# Worked example: maximum atomic spin moment and mean nearest-neighbour distance for crystals that contain copper

Below are 17 crystals that contain copper. Their maximum atomic spin moment and mean nearest-neighbour distance were computed at the PBE level with VASP. The mean atomic mass is not a calculated result. It follows directly from the chemical formula.

| crystal | mean atomic mass (u) | max. spin moment of an atom (μB) | mean nearest-neighbour distance (Å) |
|---|---|---|---|
| CdCuSn2O4 (Amm2) | 60 | 0.51 | 2.10 |
| CoCu2Ag (P6/mmm) | 73 | 1.71 | 2.52 |
| Ni3CuAg2 (P3m1) | 76 | 0.71 | 2.57 |
| NiCu (P-3m1) | 61 | 0.47 | 2.50 |
| Cu2SiO4 (I4_1/amd) | 31 | 0.59 | 1.74 |
| NiCu3Pt2 (P-3m1) | 107 | 0.71 | 2.60 |
| NaLi2CuMoSe4 (P-42m) | 57 | 1.38 | 2.54 |
| SrGdCu10 (P6/mmm) | 73 | 6.79 | 2.60 |
| MnCu2SiS4 (Pmn2_1) | 42 | 4.18 | 2.22 |
| Na2CuSi2O6 (P2_1/c) | 24 | 0.60 | 1.78 |
| Fe2Ni5Cu3 (P4/mmm) | 60 | 2.86 | 2.45 |
| FeCu2SnS4 (I-42m) | 54 | 3.13 | 2.33 |
| Ni2CuIr (Cmcm) | 93 | 0.22 | 2.54 |
| Cu3O4 (Fd-3m) | 36 | 0.52 | 1.96 |
| Cr2CuS4 (spinel) | 42 | 2.71 | 2.30 |
| NaLiCuW2O8 (P1) | 45 | 0.60 | 1.90 |
| Zn2CdCuO4 (Amm2) | 46 | 0.51 | 2.00 |

Next we compare the mean atomic mass with the mean nearest-neighbour distance. Crystals with a higher mean atomic mass mostly have a larger mean nearest-neighbour distance as well. CdCuSn2O4 and FeCu2SnS4 run against this tendency. Although CdCuSn2O4 has the higher mean atomic mass (60 u, compared with 54 u for FeCu2SnS4), its mean nearest-neighbour distance of 2.10 Å is smaller than the 2.33 Å of FeCu2SnS4.